Collected here are the band gap, formation energy and mean nearest-neighbour distance of 10 crystals that contain caesium, as obtained from LDA calculations in the unnamed plane-wave code.

| crystal | band gap (eV) | formation energy (eV/atom) | mean nearest-neighbour distance (Å) |
|---|---|---|---|
| CsRb4 (C2/m) | 0.0 | -0.0100 | 4.64 |
| Cs2TiBrCl5 (I4mm) | 1.7 | -2.0535 | 2.60 |
| CsTiTeSe (Pmm2) | 0.0 | -0.7464 | 2.72 |
| CsPbBr3 (cubic perovskite) | 1.2 | -1.5015 | 3.13 |
| Cs2MgPbBr6 (Pmm2) | 1.9 | -1.6990 | 2.88 |
| Cs2TiI2BrCl3 (Cm) | 0.6 | -1.8384 | 2.72 |
| CsNa4 (Immm) | 0.0 | 0.0384 | 3.62 |
| CsTiSeS (Pmm2) | 0.0 | -1.0731 | 2.57 |
| Cs2CdPbBr6 (Pmm2) | 0.5 | -1.5035 | 2.94 |
| Cs2Nb2I3Br3 (Amm2) | 0.7 | -1.3035 | 2.86 |

A mean band gap of 1.1 eV is found for the 6 crystals that contain bromine, compared with 0.0 eV for the others. In most cases, a crystal with a larger band gap has a lower formation energy. An exception to the tendency is found in CsPbBr3 and Cs2TiI2BrCl3, where the band gap is larger for CsPbBr3 (1.2 eV versus 0.6 eV) while the formation energy of CsPbBr3 is higher (-1.5015 eV/atom versus -1.8384 eV/atom).